None of the values in this table are measured. The product of resistivity and mean free path, mean nearest-neighbour distance and density of these 9 crystals that contain copper come from PBE calculations carried out in VASP. One column is not a result of the calculations at all: the mean atomic mass is given by the formula.

| crystal | resistivity × mean free path (×10⁻¹⁶ Ω m²) | mean atomic mass (u) | mean nearest-neighbour distance (Å) | density (g/cm³) |
|---|---|---|---|---|
| Al3CoCu (P3m1) | 15.61 | 40.69 | 2.434 | 4.7 |
| Ti2AlCu (P3m1) | 19.38 | 46.57 | 2.690 | 4.9 |
| TiCu (P4/nmm) | 11.00 | 55.71 | 2.606 | 6.4 |
| TlCu2S2 (I4/mmm) | 21.52 | 79.12 | 2.558 | 6.6 |
| Al2NiCu (Cm) | 12.32 | 44.05 | 2.507 | 5.7 |
| CuMo3 (R-3m) | 6.64 | 87.85 | 2.729 | 9.5 |
| Al2CoCu (Heusler) | 8.01 | 44.11 | 2.528 | 5.9 |
| NiCuSn3 (P3m1) | 9.51 | 95.67 | 2.694 | 7.6 |
| CoCu (P4/mmm) | 7.33 | 61.24 | 2.464 | 8.8 |

In most cases, going to a crystal with a higher density brings a smaller product of resistivity and mean free path. A counterexample is TlCu2S2, which has a higher density than Al2NiCu (6.6 g/cm³ against 5.7 g/cm³) and still a product of resistivity and mean free path that is larger (21.52 ×10⁻¹⁶ Ω m² against 12.32 ×10⁻¹⁶ Ω m²). If we sort the table by product of resistivity and mean free path, TlCu2S2 comes out on top with 21.52 ×10⁻¹⁶ Ω m² and CuMo3 at the bottom with 6.64 ×10⁻¹⁶ Ω m².